The table below lists work function and surface energy for 9 films that contain germanium. All values were calculated with r2SCAN in the unnamed plane-wave code.

```
crystal,crystal structure,film,work function (eV),surface energy (J/m²)
BaMg2Ge2(100),I4/mmm,9.2 Å,3.04,0.893
CaSiGe(11-20),R3m,5.9 Å,3.64,0.973
NiPdGe(001),P4/nmm,12.4 Å,4.39,1.180
TiNiGe2(100),Pmn2_1,7.7 Å,4.42,1.210
NiPtGe(100),Pmmn,9.8 Å,4.81,1.218
Mg2Ge(311),antifluorite,9.6 Å,4.02,1.306
NiPdSiGe(010),Pmn2_1,11.5 Å,4.85,1.474
CoCuGe2(100),Pmn2_1,7.0 Å,4.62,1.475
Ti2NiIrGe2(100),Pmn2_1,3.9 Å,4.55,1.935
```

Crystals with a higher surface energy mostly have a larger work function as well. It is a tendency, not a strict rule. Against this, Mg2Ge(311) has a higher surface energy than TiNiGe2(100) (1.306 J/m² against 1.210 J/m²). Its work function, 4.02 eV, is smaller than that of TiNiGe2(100), 4.42 eV.

For the 5 crystals that contain nickel, I get a mean work function of 4.60 eV. The remaining ones give 3.83 eV. For work function, NiPdSiGe(010) is at the top with 4.85 eV. BaMg2Ge2(100) is at the bottom with 3.04 eV.